Each row of the table belongs to one of 7 crystals of space group P6_3/mmc that contain ruthenium and gives density and lattice parameter a, calculated with SevenNet-0 in SevenNet.

```
crystal  density (g/cm³)  a (Å)
TaRu3               13.5  5.596
Ru3Re               14.3  5.501
Rh3Ru               12.0  5.471
YRu2                 8.9  5.272
ZrRu2                9.7  5.186
Co3Ru               10.0  5.084
Ru2Si                9.5  4.225
```

On the whole, the crystals with a larger lattice parameter a are also those with a higher density, with some exceptions. Compare YRu2 with Co3Ru: YRu2 has the larger lattice parameter a, 5.272 Å against 5.084 Å, and still its density (8.9 g/cm³) is lower than that of Co3Ru (10.0 g/cm³). TaRu3 shows the largest lattice parameter a here (5.596 Å), Ru2Si the smallest (4.225 Å).